## Crystals that contain lead compared by minimum direct gaps

The minimum direct gaps of 7 crystals that contain lead were calculated with PBE in Elk 10.4.9 and are gathered in the table that follows. All structures were first relaxed with r2SCAN, and the properties were then calculated on those geometries. The mean atomic mass in the table is not a calculated result but follows directly from the chemical formula.

| crystal | structure | minimum direct gap (eV) | mean atomic mass (u) |
|---|---|---|---|
| Na2PbO2 | C2/c | 2.1 | 57 |
| Ag2PbO2 | C2/c | 1.6 | 91 |
| CdPbSeS | Pmm2 | 1.3 | 108 |
| ZnPbSeS | Pmm2 | 1.4 | 96 |
| SnPbO3 | cubic perovskite | 2.5 | 75 |
| ZrAl2PbO6 | P4/mmm | 2.7 | 45 |
| PbS | rock salt | 0.4 | 120 |

As a rule, though with exceptions, a crystal whose mean atomic mass is higher has a smaller minimum direct gap. Compare SnPbO3 with Na2PbO2. The former has the higher mean atomic mass, 75 u against 57 u, but its minimum direct gap is larger, 2.5 eV against 2.1 eV.

The largest minimum direct gap in the set belongs to ZrAl2PbO6 (2.7 eV), and the smallest belongs to PbS (0.4 eV). Taking only the 3 crystals that contain sulfur, the minimum direct gap averages 1.0 eV, whereas the others average 2.2 eV.